## Calculated Fermi velocity and density of states near the Fermi level for crystals that contain indium

SIESTA 5.4.2 was used with WC to calculate Fermi velocity and density of states near the Fermi level. The calculations cover 6 crystals that contain indium. The table below gives the results. The calculations start from structures that had already been relaxed with PBEsol. The mean atomic mass is not a calculated result. It follows directly from the chemical formula.

```
crystal            mean Fermi velocity (×10⁵ m/s)  DOS within 0.2 eV of the Fermi level (states/eV per atom)  mean atomic mass (u)
InSn (C2/m)                                  13.5                                                        0.5                 116.8
InAgAu2 (F-43m)                              13.3                                                        0.3                 154.2
InCu2Ag (F-43m)                              13.0                                                        0.3                  87.4
InNi2Ag (F-43m)                               5.5                                                        0.6                  85.0
MnInNi2 (Heusler)                             4.7                                                        0.7                  71.8
InRu2W (Heusler)                              2.1                                                        1.2                 125.2
```

- Consider the 3 crystals that contain silver. Their density of states near the Fermi level averages 0.4 states/eV per atom. The remaining crystals average 0.8 states/eV per atom.
- Sorting by density of states near the Fermi level gives a rough picture of the Fermi velocity. Crystals with a higher density of states near the Fermi level mostly have a lower Fermi velocity.
- Compare InSn with InCu2Ag. The density of states near the Fermi level is 0.5 states/eV per atom for InSn and 0.3 states/eV per atom for InCu2Ag, so it is higher for InSn. The Fermi velocity is 13.5 ×10⁵ m/s for InSn and 13.0 ×10⁵ m/s for InCu2Ag, which is higher for InSn.